Crystals of four elements, calculated minimum direct gaps

The table below lists the minimum direct gaps of 12 crystals of four elements, calculated at the HSEsol level with VASP. The geometries used here are those obtained from an earlier relaxation with PBE+D3(BJ). Mean atomic mass is included for reference. It is set by the formula and is not a calculated quantity.

| crystal | structure | minimum direct gap (eV) | mean atomic mass (u) |
|---|---|---|---|
| AlGa2B3N6 | P-6 | 3.8 | 23.57 |
| ZrTiN2Cl2 | P2/m | 2.6 | 39.67 |
| WMoSeS3 | P3m1 | 2.2 | 75.82 |
| MgZnSn2O4 | P4/nmm | 2.2 | 48.89 |
| ZrHf2SeS5 | P3m1 | 1.8 | 76.39 |
| CuSbPCl | P3m1 | 1.4 | 62.93 |
| NaBiAsBr | R3m | 1.4 | 96.70 |
| ZrPtSe2S2 | Pm | 1.3 | 84.73 |
| SiPbCS | R3m | 1.1 | 69.84 |
| TiSn2Se2S4 | P-3m1 | 1.0 | 63.50 |
| Bi2Sb2Te3Se3 | Pm | 0.6 | 128.12 |
| BiSb3Te2Se4 | Pm | 0.5 | 114.53 |

For minimum direct gap, the extremes are AlGa2B3N6 at 3.8 eV and BiSb3Te2Se4 at 0.5 eV, the former being the largest and the latter the smallest in the table. Broadly, mean atomic mass and minimum direct gap move in opposite directions: where the mean atomic mass is higher, the minimum direct gap is usually smaller. This does not hold for every pair. NaBiAsBr has the higher mean atomic mass (96.70 u against 63.50 u for TiSn2Se2S4), yet its minimum direct gap is larger: 1.4 eV against 1.0 eV. The comparison of WMoSeS3 with CuSbPCl also runs counter to the pattern. The mean atomic mass is higher for WMoSeS3 (75.82 u against 62.93 u), whereas the minimum direct gap of WMoSeS3 is larger (2.2 eV against 1.4 eV). For the 3 entries that contain bismuth, the mean minimum direct gap is 0.8 eV. The remaining entries have a mean of 1.9 eV.